Calculated minimum direct gap and electron affinity of films with (10-11) faces

For 10 films with (10-11) faces, the minimum direct gap and electron affinity were calculated with r2SCAN. The calculations were run in VASP, and the results are collected in the table.

| crystal | crystal structure | film | minimum direct gap (eV) | electron affinity (eV) |
|---|---|---|---|---|
| B(10-11) | R-3m | 4.0 Å | 0.2 | 5.1 |
| CaMg2Sb2(10-11) | P-3m1 | 14.2 Å | 1.3 | 3.9 |
| CaZn2P2(10-11) | P-3m1 | 12.3 Å | 1.3 | 3.8 |
| La2O3(10-11) | P-3m1 | 11.8 Å | 1.5 | 0.9 |
| CdTiO3(10-11) | R-3 | 4.3 Å | 3.0 | 3.3 |
| KSbO3(10-11) | R-3 | 13.6 Å | 3.2 | 1.9 |
| Rb2CO3(10-11) | P6_3/mcm | 4.1 Å | 3.4 | 0.3 |
| La2SO2(10-11) | P-3m1 | 9.3 Å | 3.4 | 1.7 |
| GaSiO3(10-11) | P-31m | 10.1 Å | 3.8 | 3.5 |
| C(10-11) | R-3 | 7.1 Å, H-capped | 4.7 | 0.7 |

Crystals with a larger electron affinity tend to have a smaller minimum direct gap. This does not hold for every pair. GaSiO3(10-11) has a larger electron affinity than La2O3(10-11) (3.5 eV against 0.9 eV), but a larger minimum direct gap (3.8 eV against 1.5 eV). Of all crystals in the table, B(10-11) has the smallest minimum direct gap (0.2 eV) and C(10-11) the largest (4.7 eV).